Fermi velocity and density of states near the Fermi level for elemental crystals

This table collects 9 elemental crystals together with their Fermi velocity and density of states near the Fermi level. The values come from calculations with PBE, run in Elk 10.4.9. Before these calculations, the crystal structures had been relaxed with a different method, r2SCAN.

| crystal | structure | mean Fermi velocity (×10⁵ m/s) | DOS within 0.2 eV of the Fermi level (states/eV per atom) |
|---|---|---|---|
| W | bcc | 8.134 | 0.45 |
| Bi | Pm-3m | 16.734 | 0.55 |
| Re | hcp | 5.511 | 0.85 |
| Ir | fcc | 7.807 | 0.93 |
| Fe | bcc | 3.820 | 0.99 |
| Ta | bcc | 5.941 | 1.34 |
| Pt | hcp | 3.847 | 1.83 |
| La | hcp | 3.240 | 2.05 |
| Ti | bcc | 2.828 | 2.45 |

The Fermi velocity and the density of states near the Fermi level tend to move in opposite directions: where the Fermi velocity is higher, the density of states near the Fermi level is mostly lower. Here is one case that does not fit: the Fermi velocity is 16.734 ×10⁵ m/s for Bi and 8.134 ×10⁵ m/s for W, while the density of states near the Fermi level is 0.55 states/eV per atom for Bi and 0.45 states/eV per atom for W, so Bi has the higher density of states near the Fermi level of the two. Fe and Pt have nearly the same Fermi velocity (3.820 ×10⁵ m/s and 3.847 ×10⁵ m/s), but clearly different values of the density of states near the Fermi level: 0.99 states/eV per atom and 1.83 states/eV per atom.